Values of bulk modulus, transverse speed of sound, Poisson's ratio and elastic constant C11 for crystals that contain caesium

Below are 9 crystals that contain caesium. Their bulk modulus, transverse speed of sound, Poisson's ratio and elastic constant C11 come from calculations with PBEsol, run in the unnamed code.

```
crystal	structure	bulk modulus (GPa)	transverse speed of sound (km/s)	Poisson's ratio	C11 (GPa)
Cs4ZrHfI12	R-3m	11.0	1.09	0.269	20
CsAuO	I4/mmm	26.2	1.16	0.333	46
Cs4CdAsP	R3m	13.2	1.21	0.308	23
Cs2SeBr6	Fm-3m	11.6	1.22	0.259	18
CsPbI3	cubic perovskite	17.4	1.23	0.313	43
Cs2GePbI6	Fm-3m	19.4	1.38	0.292	47
CsIn	Fd-3m	16.6	1.38	0.236	31
CsSnBr3	cubic perovskite	22.5	1.49	0.317	53
CsClO3	R3m	15.2	1.49	0.272	33
```

CsAuO has the highest Poisson's ratio in the table, 0.333. At the other end, CsIn has the lowest Poisson's ratio, 0.236. The Poisson's ratio and the bulk modulus tend to move together. A crystal with a higher Poisson's ratio usually has a higher bulk modulus as well. The tendency does not hold everywhere. Take Cs4ZrHfI12 and CsIn. The Poisson's ratio of Cs4ZrHfI12 is 0.269 and that of CsIn is 0.236, so Cs4ZrHfI12 has the higher Poisson's ratio. Even so, the bulk modulus of Cs4ZrHfI12 is lower than that of CsIn, 11.0 GPa compared with 16.6 GPa.